# The distance to the site's neighbours and density of states near the Fermi level of point defects in crystals that contain cobalt

The table below lists the distance to the site's neighbours and density of states near the Fermi level of 11 point defects in crystals that contain cobalt, all calculated with PBEsol in the unnamed code.

```
crystal      crystal structure                                           defect  mean distance to neighbours (Å)  DOS within 0.4 eV of the Fermi level (states/eV per atom)
CoNi3Si4                    Pm  8.33% Al, +2% biaxial strain in the (100) plane                           2.5603                                                       0.33
Al3CoNi2                 P-3m1                                         16.7% Au                           2.6067                                                       0.57
Ti4Co7Ge6                Im-3m                       Al-doped, cell of 34 atoms                           2.4058                                                       0.71
Co4Cu3                    P3m1                                         12.5% Ni                           2.4729                                                       0.78
CrCoSi2                   P2_1                                           25% Sn                           2.7178                                                       0.79
FeCo                 CsCl type                                         12.5% Sc                           2.5182                                                       0.83
MnFeCoNi5               P4/mmm                       Zn-doped, cell of 32 atoms                           2.4947                                                       0.92
Fe5Co2Ni2Pt               P4mm                                            5% Au                           2.5836                                                       0.92
Co                         fcc                                         6.25% Hf                           2.5844                                                       1.10
Co3Ni3Pt2                 Pmmm                       Mn-doped, cell of 32 atoms                           2.5794                                                       1.21
TaCo2              cubic Laves                       Ir-doped, cell of 24 atoms                           2.4302                                                       1.38
```

The largest distance to the site's neighbours belongs to CrCoSi2 with 25% Sn, at 2.7178 Å. At the other end sits Al-doped Ti4Co7Ge6, whose distance to the site's neighbours of 2.4058 Å is the smallest in the table. Next, look at density of states near the Fermi level against distance to the site's neighbours. Here the values do not follow any clear pattern.